# Results for crystals of space group P3m1: elastic constant C33 and longitudinal speed of sound

Listed below are the elastic constant C33 and longitudinal speed of sound of 8 crystals of space group P3m1, each of them calculated at the PBEsol level with VASP 6.6.1.

\begin{tabular}{lrr}
\hline
crystal & C33 (GPa) & longitudinal speed of sound (km/s) \\
\hline
LiInSe2 & 41.5 & 3.201 \\
MgHgTe2 & 62.6 & 3.059 \\
Mg4Se3S & 70.9 & 4.831 \\
Cd3Hg3Se5S & 83.7 & 3.268 \\
AlIn2P2N & 169.0 & 5.457 \\
Ga3InAs2N2 & 190.2 & 4.804 \\
AlIn3N4 & 274.2 & 6.058 \\
ZrNb3Al2C2 & 287.6 & 7.208 \\
\hline
\end{tabular}

The highest elastic constant C33 in the table is found for ZrNb3Al2C2, namely 287.6 GPa, and the lowest for LiInSe2, namely 41.5 GPa. As a rough tendency, rather than a strict rule, the elastic constant C33 is higher for those crystals whose longitudinal speed of sound is higher. LiInSe2 runs against this tendency: its longitudinal speed of sound of 3.201 km/s is higher than that of MgHgTe2 (3.059 km/s), yet its elastic constant C33, 41.5 GPa, is lower than the 62.6 GPa found for MgHgTe2. Taken as a group, the 3 crystals that contain aluminium show a mean elastic constant C33 of 243.6 GPa, compared with 89.8 GPa for the others. It should be kept in mind that such calculations do not establish whether every one of these crystals can be synthesised, and some are known only as hypothetical structures.